## Poisson's ratio, elastic constant C11 and Drude plasma energy of crystals that contain indium

Calculations with r2SCAN in the unnamed code gave the Poisson's ratio, elastic constant C11 and Drude plasma energy of 8 crystals that contain indium. The table below shows the results.

| crystal | Poisson's ratio | C11 (GPa) | Drude plasma energy (eV) |
|---|---|---|---|
| InCuAg2 (I-4m2) | 0.40 | 112.03 | 8.8 |
| InCuAg (half-Heusler) | 0.42 | 100.70 | 8.8 |
| InPd (CsCl type) | 0.38 | 153.98 | 8.0 |
| InAg2Au (P-6m2) | 0.39 | 106.69 | 7.2 |
| InAuPdSn (P3m1) | 0.40 | 112.74 | 7.1 |
| InCu2Sb (P-6m2) | 0.32 | 129.26 | 6.9 |
| ScIn3 (Cu3Au type) | 0.33 | 103.53 | 6.3 |
| InPt3 (Cu3Au type) | 0.35 | 286.24 | 5.0 |

Most crystals with a higher Poisson's ratio also show a higher Drude plasma energy. Compare InAuPdSn and InPd. The Poisson's ratio is 0.40 for InAuPdSn and 0.38 for InPd. The Drude plasma energy is 7.1 eV for InAuPdSn and 8.0 eV for InPd. So InAuPdSn has the higher Poisson's ratio but the lower Drude plasma energy. An additional exception involves InPt3 and InCu2Sb. InPt3 has a higher Poisson's ratio, with 0.35 against 0.32 for InCu2Sb. Its Drude plasma energy of 5.0 eV is nevertheless lower than the 6.9 eV of InCu2Sb. The mean Drude plasma energy is 8.3 eV for the 3 crystals that contain silver. It is 6.7 eV for the rest.